Computed effective hole mass, transverse speed of sound and volume per atom of crystals that contain mercury

We calculated effective hole mass, transverse speed of sound and volume per atom for 12 crystals that contain mercury. The method was PBEsol. The program was GPAW 26.7.0. The results are listed below.

```
crystal     structure  hole mass (mₑ)  transverse speed of sound (km/s)  volume per atom (Å³)
Be3HgS4         P-43m             0.5                               3.0                  16.8
ZrHgS3           R-3c             0.4                               2.1                  22.1
ZnHgS2           P3m1             0.2                               1.9                  22.2
ZnHgS2         P6_3mc             0.2                               1.9                  22.2
BeHg3S4         P-43m             0.9                               1.8                  22.1
Mg2HgSe2S       I-4m2             0.3                               1.8                  25.8
MgHg2S3         I-4m2             0.2                               1.7                  24.5
Mg2HgTe2S        P3m1             0.1                               1.6                  29.9
MgCd2HgSe4      I-42m             0.2                               1.6                  27.8
MgZnHgTe3        P3m1             0.1                               1.6                  31.8
HgTe           P3_221             0.6                               1.3                  29.8
Cs2HgSnTe4      I-42m             0.5                               1.1                  37.9
```

Where the transverse speed of sound is higher, the volume per atom is usually smaller. ZnHgS2 (P3m1) and BeHg3S4 are one exception to this. The transverse speed of sound of ZnHgS2 (P3m1) is higher (1.9 km/s against 1.8 km/s). Its volume per atom is larger (22.2 Å³ against 22.1 Å³).

The transverse speed of sound ranges from 1.1 km/s for Cs2HgSnTe4 to 3.0 km/s for Be3HgS4. The 8 crystals that contain sulfur have a mean transverse speed of sound of 2.0 km/s. The others have a mean of 1.4 km/s.